## Crystals that contain nickel: calculated densities of states near the Fermi level

The following table summarises densities of states near the Fermi level for 6 crystals that contain nickel. The values were computed in VASP at the rVV10 level. Relaxation of the structures had been carried out beforehand with r2SCAN. Unlike the other values, the mean atomic mass was not calculated but taken from the formula.

```
crystal   structure  mean atomic mass (u)  DOS within 0.2 eV of the Fermi level (states/eV per atom)
Ni4Si3Ge         R3                 48.96                                                      0.354
Fe7Ni         Fm-3m                 56.20                                                      1.412
La2NiO4      I4/mmm                 57.22                                                      0.228
Ni2Ge      P6_3/mmc                 63.34                                                      0.610
NiPtSi2      Pmn2_1                 77.49                                                      0.292
Zr2Ni        I4/mcm                 80.38                                                      1.039
```

The highest density of states near the Fermi level in the table is found for Fe7Ni (1.412 states/eV per atom), the lowest for La2NiO4 (0.228 states/eV per atom). No consistent tendency linking the density of states near the Fermi level to the mean atomic mass is observed in the table.